The table below lists the defect formation energy, maximum shift of a host atom and outward shift of the neighbours of 18 point defects in crystals that contain chlorine, which we calculate with MACE-MPA-0 in MACE.

```
crystal       crystal structure                                       defect  defect formation energy (eV)  max. shift of a host atom (Å)  mean outward shift of neighbours (Å)
Mg2CdPI2Cl               P4/mmm           Cd-on-P antisite, cell of 28 atoms                         0.602                          0.390                                 0.321
LiAgCl2                    P3m1                 Li vacancy, cell of 35 atoms                         3.099                          0.253                                 0.201
Na3BrCl2                  P-6m2  Na vacancy (next to 6 Cl), cell of 23 atoms                         3.882                          0.349                                 0.190
CdCl2                         –          Cd vacancy, sheet, cell of 35 atoms                        -0.745                          0.171                                 0.164
SrCl2                  fluorite                 Sr vacancy, cell of 23 atoms                         9.795                          0.159                                 0.159
Ca3AsCl3                  Pm-3m          Cl-on-As antisite, cell of 28 atoms                         0.245                          0.138                                 0.138
Li6BrClO2                P4/mmm   Li vacancy (2-fold site), cell of 29 atoms                         2.955                          0.157                                 0.119
Mg2PCl                     P3m1   Mg vacancy (4-fold site), cell of 35 atoms                         1.780                          0.164                                 0.114
LuBi2ClO4                P4/mmm          Bi-on-Lu antisite, cell of 32 atoms                         6.526                          0.109                                 0.108
YClO                     P4/nmm                  O vacancy, cell of 23 atoms                         6.862                          0.086                                 0.084
NaMnCl3                     R-3                 Na vacancy, cell of 29 atoms                         2.744                          0.202                                 0.073
LiH3C3N3ClO3                R3m                  O vacancy, cell of 27 atoms                         4.532                          0.472                                 0.068
LaCl3                    P6_3/m                 La vacancy, cell of 23 atoms                        11.900                          0.098                                 0.054
Ti2BrN2Cl                     –   Br-on-Cl antisite, sheet, cell of 24 atoms                         0.352                          0.035                                 0.022
Tl3ICl2                   P-6m2   Tl vacancy (7-fold site), cell of 23 atoms                         1.585                          0.704                                -0.044
K3BrCl2                   P-3m1          Cl-on-Br antisite, cell of 36 atoms                        -0.358                          0.068                                -0.063
Ag5PS4Cl2                  Amm2   Ag vacancy (3-fold site), cell of 35 atoms                         0.118                          0.873                                -0.074
CsClO4                    F-43m                  O vacancy, cell of 23 atoms                         0.472                          0.772                                -0.772
```

We find no clear link between defect formation energy and outward shift of the neighbours in these data. The table places the La vacancy in LaCl3 at one end of the defect formation energy range, with 11.900 eV, and the Cd vacancy in CdCl2 at the other, with -0.745 eV.